The table lists the minimum optical phonon frequency, maximum zone-centre phonon frequency without LO shift and elastic constant C13 of 15 crystals of space group R-3. All values were calculated with SevenNet-l3i5 in SevenNet 0.13.0.

```
crystal    min. optical phonon at Γ (cm⁻¹)  max. phonon at Γ, no LO shift (cm⁻¹)  C13 (GPa)
TaAg2SbO6                            72.73                                   832      134.7
Sc4Ti3O12                           100.82                                   741      120.3
Li2NbAsO6                            81.34                                   821      108.3
Li2NbSbO6                           125.26                                   809      101.7
Na2TaSbO6                            73.82                                   864       87.1
La2YAlO6                             87.01                                   661       84.1
HfZnO3                               90.41                                   634       80.6
HfZnIn2O6                            94.22                                   661       77.0
Sr2LaTaO6                            67.60                                   735       68.1
La2HfPbO6                            68.07                                   623       46.5
NiMo6S8                            -110.61                                   467       44.0
NiMo6Te8                           -114.79                                   221       43.5
La2ZrPbO6                            67.41                                   611       41.8
La2TiPbO6                            62.60                                   616       36.6
InSbF6                              -26.46                                   609        7.7
```

Crystals with a higher elastic constant C13 tend to have a higher maximum zone-centre phonon frequency without LO shift as well. Not every crystal fits. Sc4Ti3O12 has the higher elastic constant C13 (120.3 GPa, against 87.1 GPa for Na2TaSbO6) but the lower maximum zone-centre phonon frequency without LO shift (741 cm⁻¹, against 864 cm⁻¹). A negative frequency in this table stands for an imaginary one. It means the structure is not stable in this form.